Worked example: mean nearest-neighbour distance and work function of films that contain carbon

For this exercise, 11 films that contain carbon were calculated with PBEsol in VASP, and the table gives their mean nearest-neighbour distance and work function.

| crystal | crystal structure | film | mean nearest-neighbour distance (Å) | work function (eV) |
|---|---|---|---|---|
| SiC3(11-20) | R3m | 7.1 Å | 1.5830 | 5.1 |
| PaC2(001) | – | 9 Å, C at the surface | 1.6764 | 4.5 |
| CeNi2B2C(100) | I4/mmm | 5.4 Å | 1.8284 | 3.9 |
| Ti2V2CN(100) | C2/m | 10.2 Å | 1.9868 | 3.6 |
| Ti2VC3(001) | Immm | 18.0 Å | 2.0755 | 3.6 |
| Ti2Nb3CN4(010) | Immm | 8.6 Å | 2.1025 | 3.1 |
| Ta3Nb2C5(110) | – | 8 Å, Nb at the surface | 2.1399 | 3.9 |
| SrMg2CO(11-20) | – | 8 Å, Sr at the surface | 2.1497 | 2.9 |
| Hf2Ta3C5(110) | – | 8 Å, Hf at the surface | 2.1596 | 3.2 |
| ZrHf2CN2(110) | I4mm | 4.5 Å | 2.1946 | 2.6 |
| ZrTaC2(110) | P4/mmm | 9.1 Å | 2.1987 | 3.6 |

Looking down the work function column, the largest value belongs to SiC3(11-20) (5.1 eV) and the smallest to ZrHf2CN2(110) (2.6 eV). Crystals with a larger work function mostly have a smaller mean nearest-neighbour distance.

Not every pair follows this. Although ZrTaC2(110) has a larger work function than Ti2Nb3CN4(010) (3.6 eV against 3.1 eV), its mean nearest-neighbour distance is larger (2.1987 Å against 2.1025 Å). Likewise, Ta3Nb2C5(110) and Ti2V2CN(100) do not follow the tendency. For Ta3Nb2C5(110) we find a work function of 3.9 eV and a mean nearest-neighbour distance of 2.1399 Å, for Ti2V2CN(100) a work function of 3.6 eV and a mean nearest-neighbour distance of 1.9868 Å. So Ta3Nb2C5(110) has the larger work function, while its mean nearest-neighbour distance is larger. Splitting the table helps: the 3 crystals that contain nitrogen average 3.1 eV in work function, while the others average 3.8 eV.